### Effective electron mass and band gap of crystals that contain zinc

The effective electron mass and band gap of 17 crystals that contain zinc were calculated with PBE. The program was GPAW. The results are in the table. The atomic positions and cells had already been relaxed with r2SCAN.

```
crystal             electron mass (mₑ)  band gap (eV)
HfZnO3 (R3c)                       0.4           3.63
YZnSiN3 (Cc)                       0.6           2.20
Zn3TeSe2 (P6_3mc)                  0.1           0.61
ZnGaInTe4 (I-4)                    0.1           1.01
Zn3Al2S6 (R3)                      0.2           2.57
ZnInSiN3 (Cc)                      0.2           1.60
MgZn4CdO6 (P2/m)                   0.2           0.71
Zn2Ga3InO8 (R-3m)                  0.2           2.05
Zn2Cd9HgS12 (Cm)                   0.1           1.07
Mg3ZnCd2Te6 (P31m)                 0.1           1.34
Zn2CdHgS4 (Cm)                     0.1           0.86
ZnSnO3 (R3c)                       0.2           1.38
Na3LiZn2S4 (Imm2)                  0.2           1.54
Zn12Te10SeS (P1)                   0.1           1.19
ZnS (P6_3mc)                       0.2           2.16
MgZnGe2O6 (C2/c)                   0.3           2.47
MgZn2CdO4 (Pm)                     0.2           0.83
```

Sort the crystals by effective electron mass. The band gap then mostly grows as well. So a larger effective electron mass tends to mean a larger band gap. The trend fails for MgZn4CdO6 and Mg3ZnCd2Te6. Their effective electron mass values are 0.2 mₑ and 0.1 mₑ. Their band gap values are 0.71 eV and 1.34 eV. The band gap of MgZn4CdO6 is smaller, although its effective electron mass is larger.